### Crystals of space group P4/nmm: calculated formation energy, density and volume per atom

Calculations with SevenNet-0 in SevenNet 0.13.0 provided the formation energy, density and volume per atom of the 15 crystals of space group P4/nmm listed here.

| crystal | formation energy (eV/atom) | density (g/cm³) | volume per atom (Å³) |
|---|---|---|---|
| YTiSi | -0.7038 | 4.406 | 20.7 |
| NbAsO5 | -1.8862 | 4.277 | 13.7 |
| LaOF | -3.8089 | 5.862 | 16.4 |
| LaSbTe | -1.2999 | 6.799 | 31.6 |
| LiPd2Sn2 | -0.4058 | 6.896 | 22.0 |
| BaZnSbF | -1.8199 | 5.814 | 24.5 |
| YCuAs2 | -0.8266 | 6.610 | 19.0 |
| BaO | -2.4074 | 5.705 | 22.3 |
| LiPd2AsO4 | -0.9912 | 5.730 | 13.0 |
| NiPd2RuGe2 | -0.3985 | 9.835 | 14.6 |
| YAgAs2 | -0.7660 | 6.918 | 20.8 |
| YAuAs2 | -0.7424 | 8.741 | 20.7 |
| LaMnAs | -0.7294 | 7.107 | 20.9 |
| TiMnCo4Sn2 | -0.2498 | 8.666 | 13.8 |
| YMnAs2 | -0.8300 | 6.411 | 19.0 |

TiMnCo4Sn2 shows the highest formation energy in the table, -0.2498 eV/atom, while LaOF shows the lowest, -3.8089 eV/atom. As a tendency, the formation energy is higher for the crystals with a higher density. The tendency fails for LaSbTe and YTiSi. Although LaSbTe has the higher density, 6.799 g/cm³ against 4.406 g/cm³, its formation energy of -1.2999 eV/atom is lower than the -0.7038 eV/atom of YTiSi. Of the crystals in the table, 4 contain oxygen. Their mean formation energy is -2.2734 eV/atom, while the others average -0.7975 eV/atom. A similar density does not imply a similar formation energy: LaOF and BaZnSbF have 5.862 g/cm³ and 5.814 g/cm³ in the first, but -3.8089 eV/atom and -1.8199 eV/atom in the second.

The calculations leave open whether all of these crystals can be made. Some of them have only been proposed on paper.